### Reading a table of manganese-doped crystals: distance to the site's neighbours and maximum atomic spin moment

The table below lists the distance to the site's neighbours and maximum atomic spin moment of 10 manganese-doped crystals, all calculated with PBE in Quantum ESPRESSO 7.5.

```
crystal	crystal structure	defect	mean distance to neighbours (Å)	max. spin moment of an atom (μB)
CuAu7	Fm-3m	Mn-doped, cell of 32 atoms	2.9189	4.2
Au	fcc	Mn-doped, cell of 27 atoms	2.8962	4.3
AlRh	CsCl type	Mn-doped, cell of 32 atoms	2.6336	3.7
NiCu	P4/mmm	Mn-doped, cell of 32 atoms	2.5208	3.1
ZnCdHgS3	P3m1	Mn-doped, +2% biaxial strain in the (0001) plane, cell of 24 atoms	2.4792	4.1
Cd2HgSeS2	P3m1	Mn-doped, cell of 24 atoms	2.4466	4.1
VB2	P6/mmm	Mn-doped, cell of 24 atoms	2.2928	1.9
ZrWC	P3m1	Mn-doped, cell of 27 atoms	2.1564	2.5
ZrTi2VC4	Pmmm	Mn-doped, cell of 32 atoms	2.1416	2.2
Nb4VC2N3	P-6m2	Mn-doped, cell of 40 atoms	2.1229	0.7
```

The distance to the site's neighbours is largest for Mn-doped CuAu7 (2.9189 Å) and smallest for Mn-doped Nb4VC2N3 (2.1229 Å). As a general tendency, where the maximum atomic spin moment is larger, the distance to the site's neighbours is larger too. Compare Mn-doped Cd2HgSeS2 with Mn-doped NiCu: Mn-doped Cd2HgSeS2 has the larger maximum atomic spin moment, 4.1 μB as against 3.1 μB, and yet its distance to the site's neighbours (2.4466 Å) is smaller than that of Mn-doped NiCu (2.5208 Å). Averaged over the 3 crystals that contain carbon, the distance to the site's neighbours comes to 2.1403 Å, compared with 2.5983 Å for the rest.